Listed below are defect formation energy, outward shift of the neighbours and gap between filled and empty levels of 11 point defects in crystals that contain magnesium. All values were calculated with PBEsol using VASP.

```
crystal     crystal structure                                                                defect  defect formation energy (eV)  mean outward shift of neighbours (Å)  gap between filled and empty levels (eV)
Mg2TiGeO6                  R3                            Mg vacancy (site 2 of 2), cell of 39 atoms                          8.97                                 0.134                                      0.10
Mg3ZnO4                  R-3m                            Mg vacancy (site 1 of 2), cell of 31 atoms                          7.85                                 0.128                                      0.00
MgSe3N                      –                            Se-on-Mg antisite, sheet, cell of 30 atoms                          2.83                                 0.096                                      0.00
MgZnSiO4                 Imma                                          Zn vacancy, cell of 27 atoms                          5.03                                 0.079                                      0.00
Mg2SiSnO6                  R3                     Si-on-Mg antisite (site 2 of 2), cell of 40 atoms                          4.71                                 0.074                                      1.24
MgZnSn2O6                  R3                             O vacancy (site 1 of 2), cell of 39 atoms                          4.03                                 0.026                                      1.51
MgSc2O4                spinel                                           O vacancy, cell of 27 atoms                          6.74                                 0.006                                      0.89
MgF2                 P4_2/mnm  F vacancy, −2.4% biaxial strain in the (001) plane, cell of 23 atoms                          1.49                                -0.008                                      0.60
MgZn5Te3S3               P3m1                     Zn-on-Te antisite (site 1 of 3), cell of 36 atoms                          3.28                                -0.110                                      0.00
MgZn2CdO4                P3m1                                   Zn-on-Cd antisite, cell of 32 atoms                         -1.14                                -0.175                                      0.60
Mg2CdHgTe4                 Cm                                          Hg vacancy, cell of 31 atoms                          2.27                                -0.295                                      0.00
```

The largest outward shift of the neighbours is that of the Mg vacancy in Mg2TiGeO6, at 0.134 Å, and the smallest is that of the Hg vacancy in Mg2CdHgTe4, at -0.295 Å. A larger outward shift of the neighbours tends to go with a higher defect formation energy, though not without exceptions. An exception is the Se-on-Mg antisite in MgSe3N. Its outward shift of the neighbours, 0.096 Å, is larger than that of the O vacancy in MgSc2O4, 0.006 Å, but its defect formation energy, 2.83 eV, is lower than the 6.74 eV of the O vacancy in MgSc2O4.

Energies are given for neutral defects, with the pure elements as the source and sink of atoms.